This table gives the heat capacity at 300 K, transverse speed of sound, density and elastic constant C11 of 7 crystals that contain tantalum. Every value was computed with PET-OMAD-S using UPET.

```
crystal            isobaric heat capacity at 300 K (J/(K·mol of atoms))  transverse speed of sound (km/s)  density (g/cm³)  C11 (GPa)
TiTaNbC3 (I4mm)                                                    18.2                             4.174            9.298     487.26
Ta7W (Im-3m)                                                       24.7                             1.194           17.354     211.46
HfTa2C3 (I4/mmm)                                                   18.7                             3.400           14.111     487.30
TaNbMo2 (P4/mmm)                                                   23.8                             2.151           11.864     319.41
TaRuW2 (F-43m)                                                     24.2                             2.498           17.305     392.72
TiTaMo2 (Heusler)                                                  23.8                             1.766           11.030     259.80
TaRuN (P4/nmm)                                                     20.7                             3.326           13.938     511.11
```

As a rule, though not always, the entries with a higher heat capacity at 300 K also show a higher density. Consider TiTaMo2 and HfTa2C3. Although the heat capacity at 300 K of TiTaMo2 is higher (23.8 J/(K·mol of atoms) against 18.7 J/(K·mol of atoms)), its density is lower: 11.030 g/cm³ against 14.111 g/cm³. Ta7W has the highest density in the table, at 17.354 g/cm³, and TiTaNbC3 the lowest, at 9.298 g/cm³.